## Calculated electron affinity and ionisation energy of films that contain gallium

The following table contains the calculated electron affinity and ionisation energy for 14 films that contain gallium. All values were obtained with MS2 in GPAW. Structural relaxation had been carried out beforehand with PBE, and those structures were used without change.

| crystal | crystal structure | film | electron affinity (eV) | ionisation energy (eV) |
|---|---|---|---|---|
| CaGa2As2(11-20) | R-3m | 4.0 Å | 3.0 | 4.2 |
| SrGa2H2(11-20) | P-3m1 | 4.4 Å | 3.1 | 3.5 |
| NaGaSe2(101) | I4/mcm | 9.9 Å | 3.3 | 5.6 |
| Ga4As3P(010) | Cm | 4.0 Å | 3.7 | 5.5 |
| GaP(11-20) | wurtzite | 7.8 Å | 3.8 | 5.8 |
| AlGaInP3(010) | Cm | 8.0 Å | 4.0 | 5.7 |
| GaBSb2(11-20) | R3m | 6.1 Å | 4.1 | 4.2 |
| Al2GaAs2P(010) | Cm | 8.0 Å | 4.2 | 5.6 |
| GaN(10-10) | wurtzite | 11.2 Å | 4.2 | 5.8 |
| GaInSbAs(11-20) | P3m1 | 6.6 Å | 4.4 | 5.2 |
| LiGaSe2(11-20) | R3m | 10.1 Å | 4.4 | 5.9 |
| AlGa2SbAs2(100) | I-4m2 | 6.3 Å | 4.8 | 5.0 |
| GaAlAs2(11-20) | R3m | 6.1 Å | 4.9 | 5.4 |
| AlGa3As2P2(010) | Cm | 6.0 Å | 4.9 | 5.5 |

The mean electron affinity was 4.6 eV among the 5 crystals that contain aluminium and 3.8 eV among those that did not. No clear relation between the electron affinity and the ionisation energy was found in this table.